Crystals of two elements: maximum zone-centre phonon frequency without LO shift, mean nearest-neighbour distance, minimum direct gap and density

This table summarizes calculated values of maximum zone-centre phonon frequency without LO shift, mean nearest-neighbour distance, minimum direct gap and density for 14 crystals of two elements. Each value comes from PBEsol, as implemented in VASP.

| crystal | structure | max. phonon at Γ, no LO shift (cm⁻¹) | mean nearest-neighbour distance (Å) | minimum direct gap (eV) | density (g/cm³) |
|---|---|---|---|---|---|
| BaTe2 | I4/mcm | 172.8 | 3.046 | 1.116 | 5.8 |
| ZnO | zinc blende | 384.5 | 1.974 | 0.579 | 5.7 |
| MgO2 | Pa-3 | 906.3 | 1.686 | 3.999 | 3.3 |
| MgS2 | Pa-3 | 489.7 | 2.250 | 2.507 | 2.6 |
| PtAs2 | Pa-3 | 280.8 | 2.451 | 0.987 | 10.7 |
| TlI | rock salt | 54.6 | 3.442 | 1.774 | 6.7 |
| CaI2 | rutile | 190.1 | 3.091 | 3.223 | 4.0 |
| HgSe | P3_221 | 209.9 | 2.550 | 0.622 | 9.1 |
| LaCl3 | P6_3/m | 251.7 | 2.916 | 4.053 | 4.0 |
| CdS | zinc blende | 233.9 | 2.526 | 1.008 | 4.8 |
| NaF | rock salt | 244.6 | 2.314 | 6.178 | 2.8 |
| NiF2 | P4_2/mnm | 493.8 | 1.986 | 1.142 | 4.9 |
| Si2Sn | I-4m2 | 434.3 | 2.487 | 0.246 | 4.0 |
| SnO2 | I4_1/amd | 724.3 | 2.065 | 1.864 | 6.1 |

The maximum zone-centre phonon frequency without LO shift ranges from 54.6 cm⁻¹ for TlI to 906.3 cm⁻¹ for MgO2. On the whole, the mean nearest-neighbour distance is smaller where the maximum zone-centre phonon frequency without LO shift is higher, although the trend is not strict. An example of an exception is provided by MgS2 and ZnO. The maximum zone-centre phonon frequency without LO shift is higher for MgS2 (489.7 cm⁻¹) than for ZnO (384.5 cm⁻¹), but the mean nearest-neighbour distance is larger for MgS2, at 2.250 Å against 1.974 Å. Averaged over the 3 crystals that contain oxygen, the maximum zone-centre phonon frequency without LO shift is 671.7 cm⁻¹, while the remaining crystals average 277.8 cm⁻¹.